Below are calculated values for 16 crystals of three elements. The table gives the formation energy and density, computed with PBEsol in VASP.

```
crystal    structure  formation energy (eV/atom)  density (g/cm³)
WSb2O6          Aea2                       −1.78             7.15
Mg2TeSe         P3m1                       −1.00             3.58
Si5Ge3Sn4         Cm                        0.19             4.33
Cd3HgS4        P-4m2                       −0.51             5.53
Hg4TeS3        P-4m2                       −0.15             7.71
Al4Ni3Ag      P4/mmm                       −0.54             6.38
Be2TeSe        I-42d                       −0.55             4.81
TaMn2Al      Heusler                       −0.32            10.13
Cd5Se4S         R-3m                       −0.48             6.91
Pt6Si2Ge        Cmcm                       −0.63            15.29
Zr3NbN4        Pm-3m                       −1.77             7.65
Ca2FeO3         Immm                       −2.41             4.20
NaAgCl2         P3m1                       −1.12             3.99
V2FeAu        P4/mmm                        0.02            11.01
In2CdTe4         I-4                       −0.32             5.86
InHgO2      P6_3/mmc                       −1.02             9.11
```

The formation energy is highest for Si5Ge3Sn4 (0.19 eV/atom) and lowest for Ca2FeO3 (−2.41 eV/atom). The formation energy does not follow the density in any clear way here. The mean formation energy is −1.74 eV/atom for the 3 crystals that contain oxygen, and −0.55 eV/atom for the others.